**Table of distance to the site's neighbours and density of states near the Fermi level: point defects in crystals that contain boron**

For this table we calculated the distance to the site's neighbours and density of states near the Fermi level of 11 point defects in crystals that contain boron, using PBE as implemented in VASP.

| crystal | crystal structure | defect | mean distance to neighbours (Å) | DOS within 0.4 eV of the Fermi level (states/eV per atom) |
|---|---|---|---|---|
| Ga2InBP4 | P3m1 | Cd-doped, cell of 32 atoms | 2.4915 | 0.08 |
| AlInB2P4 | R3m | Ge-doped, cell of 32 atoms | 2.4249 | 0.11 |
| TaAlB4 | Pmmm | Si-doped, cell of 24 atoms | 2.4351 | 0.20 |
| InBP2 | R3m | Ge-doped, cell of 28 atoms | 2.0437 | 0.20 |
| LaB5C | P4mm | Si-doped, cell of 28 atoms | 1.9341 | 0.24 |
| ZrTaB2 | R-3m | 7.14% Cl | 2.5111 | 0.28 |
| FeB4 | Pnnm | Mo-doped, cell of 40 atoms | 2.2264 | 0.34 |
| MnB2 | P6/mmm | Ni-doped, cell of 24 atoms | 2.2729 | 0.35 |
| WB2 | P6_3/mmc | 12.5% Cl | 2.5494 | 0.37 |
| HfTiBN | R3m | 25% Se | 2.4857 | 0.37 |
| TaB2 | P6/mmm | 12.5% P, +0.75% biaxial strain in the (0001) plane | 1.9044 | 0.39 |

Knowing the density of states near the Fermi level of a crystal here tells you little about its distance to the site's neighbours. If you sort by distance to the site's neighbours, WB2 with 12.5% Cl comes out on top with 2.5494 Å, while TaB2 with 12.5% P sits at the bottom with 1.9044 Å.